Calculated maximum zone-centre phonon frequency without LO shift, elastic constant C33, elastic constant C11 and transverse speed of sound of crystals of space group P-6m2

Using SevenNet-l3i5 in SevenNet, we obtained the maximum zone-centre phonon frequency without LO shift, elastic constant C33, elastic constant C11 and transverse speed of sound of 9 crystals of space group P-6m2. The table shows them.

| crystal | max. phonon at Γ, no LO shift (cm⁻¹) | C33 (GPa) | C11 (GPa) | transverse speed of sound (km/s) |
|---|---|---|---|---|
| Ti6VSiC4 | 675 | 249 | 331.62 | 4.1 |
| Mo2SiC | 463 | 319 | 306.97 | 3.3 |
| Sc2CoGeN4 | 585 | 205 | 223.01 | 2.7 |
| TaW2N3 | 633 | 704 | 478.25 | 2.7 |
| AlCo6Mo | 361 | 373 | 291.80 | 2.7 |
| CoCu7 | 273 | 296 | 257.52 | 2.4 |
| MgZrInC | 496 | 87 | 138.90 | 2.3 |
| MgHfInC | 506 | 107 | 156.51 | 2.1 |
| Al3Cu5 | 372 | 214 | 176.51 | 2.0 |

A trend links the two properties. When the elastic constant C33 is higher, the elastic constant C11 is usually higher as well. AlCo6Mo and Ti6VSiC4 go against this trend. The elastic constant C33 of AlCo6Mo is higher (373 GPa against 249 GPa). Yet its elastic constant C11 is lower: 291.80 GPa against 331.62 GPa. The elastic constant C33 ranges from 87 GPa for MgZrInC to 704 GPa for TaW2N3. The mean elastic constant C33 is 190 GPa among the 4 crystals that contain carbon and 358 GPa among the remaining ones.